For 7 crystals that contain nitrogen, the density of states near the Fermi level, maximum zone-centre phonon frequency without LO shift and mean nearest-neighbour distance given here come from HSEsol calculations run in the unnamed code. The mean atomic mass needs no calculation of the crystal and is derived from the formula alone.

```
crystal  structure  DOS within 0.2 eV of the Fermi level (states/eV per atom)  mean atomic mass (u)  max. phonon at Γ, no LO shift (cm⁻¹)  mean nearest-neighbour distance (Å)
Zr2N     CdI2 type                                                      0.641                  65.5                                 527.4                               2.2521
NbN        WC type                                                      0.035                  53.5                                 577.9                               2.2053
Hf2N     CdI2 type                                                      0.552                 123.7                                 529.0                               2.2412
Y3CdN        Pm-3m                                                      0.458                  78.6                                 356.9                               2.5891
Y3MgN        Pm-3m                                                      0.947                  61.0                                 330.1                               2.6209
Y3ZnN        Pm-3m                                                      0.595                  69.2                                 384.8                               2.5615
Y3CuN        Pm-3m                                                      1.161                  68.9                                 378.1                               2.5469
```

As a rule, though not strictly, the mean nearest-neighbour distance falls as the maximum zone-centre phonon frequency without LO shift rises in this table. The tendency does not hold for Y3ZnN and Y3CuN. With a higher maximum zone-centre phonon frequency without LO shift (384.8 cm⁻¹ against 378.1 cm⁻¹), Y3ZnN still has a larger mean nearest-neighbour distance (2.5615 Å against 2.5469 Å). The 4 crystals that contain yttrium have a mean maximum zone-centre phonon frequency without LO shift of 362.5 cm⁻¹, the others one of 544.8 cm⁻¹. The maximum zone-centre phonon frequency without LO shift ranges from 330.1 cm⁻¹ for Y3MgN to 577.9 cm⁻¹ for NbN.